For 11 crystals that contain cadmium, the maximum zone-centre phonon frequency without LO shift and shear modulus given here come from rev-vdW-DF2 calculations run in VASP. The formula alone fixes the mean atomic mass, so this column is not a computed result.

| crystal | max. phonon at Γ, no LO shift (cm⁻¹) | shear modulus (GPa) | mean atomic mass (u) |
|---|---|---|---|
| MgCdO2 (P4/nmm) | 558.6 | 65.35 | 42.2 |
| Al2CdSnO6 (P-3m1) | 845.0 | 46.34 | 38.1 |
| CdFeO2 (P4/mmm) | 561.3 | 45.06 | 50.1 |
| Mg2CdSnO4 (Pm) | 600.0 | 38.39 | 43.0 |
| Cd3H4O5 (P-3m1) | 3672.7 | 19.05 | 35.1 |
| CdCl2 (R-3m) | 222.7 | 10.66 | 61.1 |
| CdPbCl4 (P2/m) | 206.8 | 8.99 | 76.9 |
| CdPbBr4 (P2/m) | 145.8 | 8.15 | 106.5 |
| CdPb2Cl6 (P3m1) | 214.0 | 7.63 | 82.2 |
| CdPb2I6 (P3m1) | 131.1 | 6.93 | 143.1 |
| CdPb2Br6 (P3m1) | 156.1 | 6.90 | 111.8 |

A higher shear modulus generally goes with a lower mean atomic mass across these crystals. The tendency does not hold for MgCdO2 and Cd3H4O5. With a higher shear modulus (65.35 GPa against 19.05 GPa), MgCdO2 still has a higher mean atomic mass (42.2 u against 35.1 u).